10 point defects in crystals that contain germanium with their distance to the site's neighbours, change in volume per atom and maximum atomic spin moment, calculated with PBEsol in the unnamed code.

\begin{tabular}{lrrrrr}
\hline
crystal & crystal structure & defect & mean distance to neighbours (Å) & change in volume (\%) & max. spin moment of an atom (μB) \\
\hline
Mn2IrGe & F-43m & 25\% Sb & 2.6237 & 3.25 & 3.05 \\
Ni2Pd2SiGe3 & Pm & 25\% Mn, +3\% biaxial strain in the (001) plane & 2.6513 & 0.87 & 2.24 \\
SiGe4 & I-4m2 & Mn-doped, cell of 30 atoms & 2.4096 & 0.20 & 3.04 \\
GeO2 & P4\_12\_12 & N-doped, cell of 24 atoms & 1.8414 & 0.19 & 0.60 \\
Fe3Ge2 & P-6m2 & 16.7\% Al & 2.5965 & 3.67 & 2.24 \\
Ca4GeN4 & P2\_1/c & Al-doped, cell of 36 atoms & 1.9203 & -0.06 & 0.15 \\
SiGe3O8 & C2 & 8.33\% Bi & 2.1041 & 2.47 & 0.21 \\
Fe3Ge & P6\_3/mmc & Mn-doped, cell of 24 atoms & 2.5305 & 0.02 & 2.14 \\
Mn4Si3Ge & R3 & 16.7\% As & 2.6211 & 1.20 & 1.16 \\
SiGeO4 & C2 & Al-doped, cell of 36 atoms & 1.7387 & 2.76 & 0.18 \\
\hline
\end{tabular}

On the whole, the larger the distance to the site's neighbours, the larger the maximum atomic spin moment. An exception is Mn4Si3Ge with 16.7% As: its distance to the site's neighbours is larger than that of Mn-doped SiGe4 (2.6211 Å against 2.4096 Å), yet its maximum atomic spin moment is smaller (1.16 μB against 3.04 μB). The 3 crystals that contain oxygen have a mean distance to the site's neighbours of 1.8947 Å, the others 2.4790 Å. Ni2Pd2SiGe3 with 25% Mn tops the table in distance to the site's neighbours with 2.6513 Å, and Al-doped SiGeO4 comes last with 1.7387 Å. Distance to the site's neighbours hardly separates Mn2IrGe with 25% Sb and Mn4Si3Ge with 16.7% As (2.6237 Å, 2.6211 Å), but maximum atomic spin moment does (3.05 μB, 1.16 μB).